Calculated maximum atomic spin moment, substitution energy and maximum gap near the Fermi level of antimony-doped crystals

We calculate the maximum atomic spin moment, substitution energy and maximum gap near the Fermi level of 9 antimony-doped crystals with PBEsol, using VASP 6.6.1, and collect the results in the table below.

| crystal | crystal structure | defect | max. spin moment of an atom (μB) | substitution energy (eV) | max. gap near the Fermi level (eV) |
|---|---|---|---|---|---|
| KMgF3 | cubic perovskite | Sb-doped, cell of 35 atoms | 0.31 | 7.57 | 3.155 |
| Si3N4 | P6_3/m | Sb-doped, cell of 42 atoms | 0.22 | 6.79 | 1.853 |
| SiO2 | P6_322 | Sb-doped, cell of 36 atoms | 0.24 | 6.49 | 3.255 |
| WTeSe | – | Sb-doped, sheet, cell of 36 atoms | 0.09 | 3.46 | 0.275 |
| Mg4TeSe3 | P-43m | Sb-doped, cell of 32 atoms | 0.24 | 3.17 | 1.081 |
| CdCu2SiS4 | Pmn2_1 | Sb-doped, cell of 32 atoms | 0.12 | 2.52 | 0.682 |
| MgTe | wurtzite | Sb-doped, cell of 36 atoms | 0.22 | 2.41 | 1.956 |
| Ga2S3 | Cc | Sb-doped, cell of 40 atoms | 0.23 | 2.30 | 1.073 |
| Al2TeSe | – | Sb-doped, sheet, cell of 36 atoms | 0.19 | 2.15 | 1.200 |

Sb-doped SiO2 gives the largest maximum gap near the Fermi level, 3.255 eV. At the other end, Sb-doped WTeSe gives 0.275 eV. Sorting by maximum atomic spin moment, we find that the maximum gap near the Fermi level mostly rises along with it.

A case that does not fit is the comparison of Sb-doped Mg4TeSe3 (maximum atomic spin moment 0.24 μB, maximum gap near the Fermi level 1.081 eV) with Sb-doped MgTe (maximum atomic spin moment 0.22 μB, maximum gap near the Fermi level 1.956 eV), where the larger maximum atomic spin moment is accompanied by a smaller maximum gap near the Fermi level. A further exception appears for Sb-doped Ga2S3 and Sb-doped Al2TeSe. Although Sb-doped Ga2S3 has the larger maximum atomic spin moment, with 0.23 μB against 0.19 μB for Sb-doped Al2TeSe, the calculation gives Sb-doped Ga2S3 a maximum gap near the Fermi level of 1.073 eV, which is smaller than the 1.200 eV of Sb-doped Al2TeSe. The 3 crystals that contain selenium have a mean maximum gap near the Fermi level of 0.852 eV, and the others have one of 1.996 eV.

We treat all defects as neutral and compute their energies for atoms exchanged with the pure elements.